Here, 9 crystals that contain oxygen are listed with their formation energy, mean nearest-neighbour distance and band gap. Each value was computed with optPBE-vdW in VASP.

| crystal | structure | formation energy (eV/atom) | mean nearest-neighbour distance (Å) | band gap (eV) |
|---|---|---|---|---|
| MnCdO3 | I4/mcm | −1.5530 | 2.008 | 0.0 |
| CaLa2MnO6 | R-3 | −3.1406 | 2.057 | 1.9 |
| H2C6S2I2O | P-1 | −0.0163 | 1.438 | 0.0 |
| Y2AlCu3O6 | C2/m | −2.4452 | 1.936 | 2.3 |
| VCdO3 | I4/mcm | −1.9971 | 2.020 | 0.0 |
| SrAuO2 | P4/mmm | −1.6368 | 2.291 | 0.0 |
| CO | zinc blende | 2.0452 | 1.901 | 0.0 |
| La2MnNiO6 | R-3 | −2.7249 | 2.040 | 0.6 |
| La2MnZnO6 | R-3 | −2.8366 | 2.038 | 1.7 |

When the formation energy is higher, the band gap is usually smaller. One exception can be seen when Y2AlCu3O6 is compared with La2MnZnO6. Y2AlCu3O6 has the higher formation energy, −2.4452 eV/atom against −2.8366 eV/atom. But its band gap is larger, 2.3 eV against 1.7 eV. The 3 crystals that contain lanthanum have a mean formation energy of −2.9007 eV/atom. The other crystals have a mean formation energy of −0.9339 eV/atom.